## Band gap and maximum atomic spin moment for crystals that contain nickel

For 7 crystals that contain nickel, the band gap and maximum atomic spin moment were calculated in the unnamed code with HSE06. The results are tabulated here. The crystal structures were relaxed beforehand with PBE.

| crystal | band gap (eV) | max. spin moment of an atom (μB) |
|---|---|---|
| CsNiCl3 (P6_3/mmc) | 4.235 | 1.687 |
| Sr2NiTeO6 (I4/m) | 3.261 | 1.732 |
| Rb3KNi2O4 (Amm2) | 3.818 | 1.414 |
| CoNiO3 (R3c) | 0.000 | 1.193 |
| K2NiO2 (I4/mmm) | 3.686 | 1.416 |
| NiCu2Se3 (P-6m2) | 0.000 | 1.397 |
| KNiF3 (cubic perovskite) | 6.200 | 1.756 |

- In most cases, the band gap is larger where the maximum atomic spin moment is larger.
- Sr2NiTeO6 runs against this: its maximum atomic spin moment is larger than that of Rb3KNi2O4 (1.732 μB against 1.414 μB), yet its band gap is smaller (3.261 eV against 3.818 eV).
- Of the listed crystals, 3 contain potassium. Their mean band gap is 4.568 eV, against 1.874 eV for the remainder.
- Although K2NiO2 and NiCu2Se3 are close in maximum atomic spin moment (1.416 μB and 1.397 μB), the band gap of K2NiO2 is 3.686 eV and that of NiCu2Se3 is 0.000 eV.